Calculated with r2SCAN+D3(BJ)-ATM in the unnamed code, the electron affinity, minimum direct gap and ionisation energy of 8 films with (110) faces are collected in the table below.

<table>
<tr><th>crystal</th><th>crystal structure</th><th>film</th><th>electron affinity (eV)</th><th>minimum direct gap (eV)</th><th>ionisation energy (eV)</th></tr>
<tr><td>C(110)</td><td>diamond</td><td>3.8 Å, H-capped</td><td>0.7</td><td>3.196</td><td>3.899</td></tr>
<tr><td>HC2N3(110)</td><td>Cmc2_1</td><td>3.9 Å</td><td>3.7</td><td>2.990</td><td>6.640</td></tr>
<tr><td>Rb2Se(110)</td><td>antifluorite</td><td>5.7 Å</td><td>1.2</td><td>2.103</td><td>3.236</td></tr>
<tr><td>SnO2(110)</td><td>Pbcn</td><td>11.0 Å</td><td>5.7</td><td>1.802</td><td>7.464</td></tr>
<tr><td>Cs2PtBr6(110)</td><td>Fm-3m</td><td>15.0 Å</td><td>5.1</td><td>1.525</td><td>6.634</td></tr>
<tr><td>Sr2ZnAsP(110)</td><td>Cmc2_1</td><td>4.1 Å</td><td>1.8</td><td>1.417</td><td>3.164</td></tr>
<tr><td>ScInN2(110)</td><td>P4/mmm</td><td>4.6 Å</td><td>3.5</td><td>0.869</td><td>3.833</td></tr>
<tr><td>YSc2N3(110)</td><td>–</td><td>9 Å, Y at the surface</td><td>2.8</td><td>0.419</td><td>3.237</td></tr>
</table>

By and large, electron affinity increases along with ionisation energy across these crystals. Compare C(110) with Sr2ZnAsP(110). The ionisation energy of C(110) is higher (3.899 eV against 3.164 eV), yet its electron affinity (0.7 eV) is smaller than that of Sr2ZnAsP(110) (1.8 eV). C(110) and ScInN2(110) have nearly the same ionisation energy (3.899 eV and 3.833 eV) but clearly different electron affinities (0.7 eV and 3.5 eV).